The values of ionisation energy and surface energy in the table come from r2SCAN calculations in VASP 6.6.1 on 7 films with (001) faces that contain sulfur.

```
crystal         crystal structure    film  ionisation energy (eV)  surface energy (J/m²)
BaMoS4(001)                I4_1/a  16.2 Å                    6.02                  0.187
PbS(001)                rock salt   9.0 Å                    4.59                  0.313
Pb4TeSe2S(001)               C2/m  14.2 Å                    5.50                  0.390
Cu2S(001)                P4_32_12  10.4 Å                    4.61                  0.537
Cd3Se2S(001)                 Immm  11.8 Å                    5.18                  0.553
MgNb2S4(001)                 Pnnm   5.0 Å                    4.62                  1.372
RuS2(001)                    Pnnm  19.8 Å                    5.00                  1.569
```

We find no clear link between the ionisation energy and the surface energy in this set. Of all entries, RuS2(001) has the highest surface energy, at 1.569 J/m², and BaMoS4(001) has the lowest, at 0.187 J/m².